Below are the density, mean nearest-neighbour distance, net spin moment per atom and formation energy of 7 crystals of space group C2/m, obtained from rev-vdW-DF2 calculations in VASP.

| crystal | density (g/cm³) | mean nearest-neighbour distance (Å) | net moment per atom (μB) | formation energy (eV/atom) |
|---|---|---|---|---|
| CrPS4 | 2.94 | 2.12 | 0.500 | -0.5342 |
| FeC2N2O2 | 2.73 | 1.31 | 0.571 | -0.3725 |
| CdFeCl4 | 3.76 | 2.51 | 0.667 | -1.0009 |
| MnI2 | 5.23 | 2.88 | 0.000 | -0.6750 |
| MnBiSe3 | 6.74 | 2.55 | 0.000 | -0.2964 |
| MnSbTe3 | 6.38 | 2.73 | 0.000 | -0.0518 |
| MoSn2S6 | 4.52 | 2.49 | 0.079 | -0.5096 |

Averaged over the 3 crystals that contain manganese, the net spin moment per atom is 0.000 μB, against 0.454 μB for the rest. The net spin moment per atom broadly decreases as the density increases across the table. The trend does not hold for CdFeCl4 relative to CrPS4. The density is higher for CdFeCl4 (3.76 g/cm³) than for CrPS4 (2.94 g/cm³), while the net spin moment per atom is larger for CdFeCl4 (0.667 μB) than for CrPS4 (0.500 μB).